# Table of density of states near the Fermi level and maximum atomic spin moment for crystals that contain molybdenum

Calculated values (WC, GPAW) of the density of states near the Fermi level and maximum atomic spin moment for 7 crystals that contain molybdenum follow. All calculations use structures relaxed earlier with PBEsol. The formula alone determines the mean atomic mass given in the table.

```
crystal,DOS within 0.2 eV of the Fermi level (states/eV per atom),max. spin moment of an atom (μB),mean atomic mass (u)
CoPtMo6 (Pm-3),1.2,0.93,104
CoAgMo6 (Pm-3),1.2,0.64,93
FeMoSn (P6_3/mmc),0.9,1.93,90
MnMoP2 (P-3m1),0.5,1.49,53
MoTeO4 (Cmmm),0.3,1.55,48
CrMoN2 (R-3m),0.6,2.41,44
CrMoN2 (P4/mmm),0.7,2.18,44
```

Maximum atomic spin moment ranges from 0.64 μB for CoAgMo6 to 2.41 μB for CrMoN2 (R-3m). Crystals with a higher mean atomic mass mostly have a smaller maximum atomic spin moment. An exception: CoPtMo6, with mean atomic mass 104 u, has a maximum atomic spin moment of 0.93 μB, while CoAgMo6, with mean atomic mass 93 u, has 0.64 μB. So CoPtMo6 has the higher mean atomic mass, but its maximum atomic spin moment is larger.